I've put the minimum direct gap and interlayer binding energy of 6 sheets that contain sulfur into the table below. The figures come from LDA calculations run in VASP.

```
crystal,form,minimum direct gap (eV),binding energy of the two layers (J/m²)
WS2,"parallel, S over S",2.0,0.0766
SnS2,"parallel, S over S",1.7,0.0656
ZrS2,"turned 180°, S over S",1.5,0.1110
GaInS2,"turned 180°, S over a hollow",1.5,0.1445
WSeS,"parallel, S over W",1.4,0.2082
ZrSeS,"turned 180°, Se over S",1.0,0.1128
```

WS2 has the largest minimum direct gap in the table, at 2.0 eV, and ZrSeS the smallest, at 1.0 eV. On the whole, crystals with a higher interlayer binding energy have a smaller minimum direct gap, though not without exceptions. Take WS2 and SnS2, which do not fit: the interlayer binding energy of WS2 is higher (0.0766 J/m², against 0.0656 J/m² for SnS2), whilst its minimum direct gap is larger (2.0 eV, against 1.7 eV).